### Data on films with (001) faces: net spin moment per atom, work function and density of states near the Fermi level

Calculations with r2SCAN in VASP provided the net spin moment per atom, work function and density of states near the Fermi level for the 8 films with (001) faces in the following table. The crystal structures were relaxed with PBE before these calculations.

| crystal | crystal structure | film | net moment per atom (μB) | work function (eV) | DOS within 0.2 eV of the Fermi level (states/eV per atom) |
|---|---|---|---|---|---|
| LaMnSi2(001) | Cmcm | 4.0 Å | 1.014 | 3.4 | 0.482 |
| Mn2As(001) | P4/nmm | 6.3 Å | 2.217 | 3.7 | 0.555 |
| MnNi2Mo(001) | – | 11 Å, Mn at the surface | 1.234 | 3.9 | 1.046 |
| SrMnPbO4(001) | – | 12 Å, Pb at the surface | 0.428 | 4.5 | 0.088 |
| VO2(001) | rutile | 7.1 Å | 0.200 | 5.2 | 0.335 |
| Sr2VO4(001) | I4/mmm | 19.2 Å | 0.143 | 2.1 | 0.332 |
| Co3Cu2(001) | Immm | 6.3 Å | 1.092 | 4.5 | 0.689 |
| Fe(001) | bcc | 9.9 Å | 2.789 | 3.7 | 0.678 |

- At 1.046 states/eV per atom, the density of states near the Fermi level of MnNi2Mo(001) is the highest in the table, while SrMnPbO4(001) has the lowest, 0.088 states/eV per atom.
- There is a tendency for the density of states near the Fermi level to be higher where the net spin moment per atom is larger.
- This does not hold for Mn2As(001) and Co3Cu2(001). The net spin moment per atom of Mn2As(001) is larger (2.217 μB against 1.092 μB), while its density of states near the Fermi level is lower (0.555 states/eV per atom against 0.689 states/eV per atom).
- Averaged over the 3 crystals that contain oxygen, the density of states near the Fermi level is 0.252 states/eV per atom, compared with 0.690 states/eV per atom for the rest.